**A comparison of density of states near the Fermi level and maximum atomic spin moment among sheets that contain bromine**

Using PBEsol calculations run in Quantum ESPRESSO, the density of states near the Fermi level and maximum atomic spin moment were determined for 9 sheets that contain bromine. The results are shown below.

| crystal | DOS within 0.2 eV of the Fermi level (states/eV per atom) | max. spin moment of an atom (μB) |
|---|---|---|
| MgCuBr3Cl | 0.4 | 0.382 |
| Ti2Br3Cl3 | 0.4 | 0.734 |
| MgFeBr3Cl | 0.7 | 3.424 |
| NiCuBr4 | 0.7 | 1.349 |
| FeNiBr4 | 0.8 | 3.502 |
| FeRuBr6 | 1.2 | 3.615 |
| CoPtBr4 | 1.2 | 2.227 |
| CoPdBr4 | 1.4 | 2.346 |
| VFeBr6 | 1.5 | 3.618 |

The 3 crystals that contain chlorine have a mean density of states near the Fermi level of 0.5 states/eV per atom, while the mean for the remaining crystals is 1.1 states/eV per atom. Sorting the crystals by maximum atomic spin moment reveals a general tendency for the density of states near the Fermi level to be higher where the maximum atomic spin moment is larger. Comparing MgFeBr3Cl with CoPtBr4 shows a departure from the tendency: MgFeBr3Cl has the larger maximum atomic spin moment (3.424 μB versus 2.227 μB) but the lower density of states near the Fermi level (0.7 states/eV per atom versus 1.2 states/eV per atom).